Calculations with r2SCAN in VASP provided the formation energy and mean nearest-neighbour distance for the 12 crystals that contain lithium in the following table. The column of mean atomic mass derives from the chemical formula rather than from the calculations.

```
crystal           structure  formation energy (eV/atom)  mean atomic mass (u)  mean nearest-neighbour distance (Å)
Li6PBrO5              F-43m                      −2.391                  17.9                                1.854
CaLi2           cubic Laves                      −0.024                  18.0                                3.299
LiVMnF6              P4_2nm                      −3.141                  25.2                                1.970
NaLi4ReO6                C2                      −2.089                  27.7                                1.971
LiNbO3                 Amm2                      −2.749                  29.6                                1.880
LiMg2Ge               F-43m                      −0.121                  32.0                                2.886
LiBe2Ge2             P4/nmm                      −0.012                  34.0                                2.385
Li2InPTe             P4/mmm                      −0.594                  57.5                                2.612
LiNi2Sn             Heusler                      −0.245                  60.8                                2.575
LiHgCl3    cubic perovskite                      −0.936                  62.8                                2.842
LiNbSe3                C2/c                      −0.915                  67.4                                2.573
NaLiTe2            P6_3/mmc                      −0.822                  71.3                                2.996
```

At 3.299 Å, the mean nearest-neighbour distance of CaLi2 is the largest in the table, while Li6PBrO5 has the smallest, 1.854 Å. There is a tendency for the mean nearest-neighbour distance to be larger where the formation energy is higher. This does not hold for LiBe2Ge2 and NaLiTe2. The formation energy of LiBe2Ge2 is higher (−0.012 eV/atom against −0.822 eV/atom), while its mean nearest-neighbour distance is smaller (2.385 Å against 2.996 Å).